**Comparing elastic constant C11, mean nearest-neighbour distance and shear modulus across crystals of space group P6_3/mmc**

Below are 6 crystals of space group P6_3/mmc. Their elastic constant C11, mean nearest-neighbour distance and shear modulus come from calculations with EAM in LAMMPS.

```
crystal,C11 (GPa),mean nearest-neighbour distance (Å),shear modulus (GPa)
Mg,66.0,3.178,18.6
TiAg3,155.6,2.894,32.2
Au,210.0,2.880,28.0
Ag3Pt,203.8,2.808,42.0
CoCu3,219.6,2.525,53.3
Ni2Mo,251.4,2.494,59.9
```

The largest mean nearest-neighbour distance belongs to Mg, with 3.178 Å. The smallest mean nearest-neighbour distance belongs to Ni2Mo, with 2.494 Å. Crystals with a larger mean nearest-neighbour distance mostly have a lower shear modulus. This is a trend, not a strict rule. TiAg3 does not fit the trend when compared with Au. It has the larger mean nearest-neighbour distance of the two (2.894 Å and 2.880 Å). However, its shear modulus is higher (32.2 GPa and 28.0 GPa).